Films with (100) faces compared by surface energy and mean nearest-neighbour distance

Here we look at 16 films with (100) faces. For each one, the table gives the surface energy and mean nearest-neighbour distance, calculated with PET-OMat-S using UPET 0.3.1.

```
crystal        crystal structure    film  surface energy (J/m²)  mean nearest-neighbour distance (Å)
Hf2Si(100)                I4/mcm  13.0 Å                  2.351                               2.7026
TiNi4W(100)                 C2/m  11.6 Å                  2.440                               2.5264
Co2SiGe(100)                P2_1   8.9 Å                  1.409                               2.3325
YB4(100)                  P4/mbm   7.0 Å                  2.208                               1.8729
Pb4Te3S(100)                C2/m   7.3 Å                  0.505                               2.9400
VReSi4(100)                 C2/m  19.1 Å                  2.230                               2.5344
MnGaNi2(100)              I4/mmm   7.6 Å                  1.789                               2.4694
In3SbAsP(100)               Imm2   6.5 Å                  0.447                               2.6675
W2Mo(100)                   C2/m   9.5 Å                  3.510                               2.6606
VPt3(100)                 I4/mmm   3.8 Å                  2.046                               2.5712
Al2NiPt(100)                P2_1  14.2 Å                  1.556                               2.4796
MgGeN2(100)               Pna2_1  13.7 Å                  1.600                               1.8906
FeNi(100)                   Pmmn   6.3 Å                  2.382                               2.4070
BiSbSe3(100)                Pnma  11.6 Å                  0.026                               2.7251
Co2NiSi6(100)             I4/mmm   5.6 Å                  1.582                               2.3054
LiNiO2(100)                 C2/m   9.6 Å                  1.200                               1.9167
```

Of all the crystals in the table, Pb4Te3S(100) has the largest mean nearest-neighbour distance, 2.9400 Å, and YB4(100) has the smallest, 1.8729 Å. In this table, the mean nearest-neighbour distance and the surface energy are not related in any clear way. A similar mean nearest-neighbour distance does not mean a similar surface energy: In3SbAsP(100) and W2Mo(100) have 2.6675 Å and 2.6606 Å, but 0.447 J/m² and 3.510 J/m².